**Crystals that contain silicon: minimum direct gap and transverse speed of sound**

Using r2SCAN as implemented in VASP, the minimum direct gap and transverse speed of sound were calculated for 6 crystals that contain silicon. The results are shown below.

\begin{tabular}{lrrr}
\hline
crystal & structure & minimum direct gap (eV) & transverse speed of sound (km/s) \\
\hline
Si5Sn2Pb & P-42m & 0.23 & 3.045 \\
Si6GeSn & R3m & 0.42 & 4.161 \\
Si3Ge5 & P-43m & 0.73 & 3.807 \\
Si2Ge & I-4m2 & 0.80 & 4.414 \\
Si2PbC3 & P6\_3mc & 1.31 & 4.364 \\
SiC & P-6m2 & 3.20 & 7.541 \\
\hline
\end{tabular}

If we order the crystals by transverse speed of sound, the minimum direct gap mostly increases along the list as well. Not every pair follows this. Although Si6GeSn has a higher transverse speed of sound than Si3Ge5 (4.161 km/s against 3.807 km/s), its minimum direct gap is smaller (0.42 eV against 0.73 eV). Splitting the table helps: the 3 crystals that contain germanium average 0.65 eV in minimum direct gap, while the others average 1.58 eV.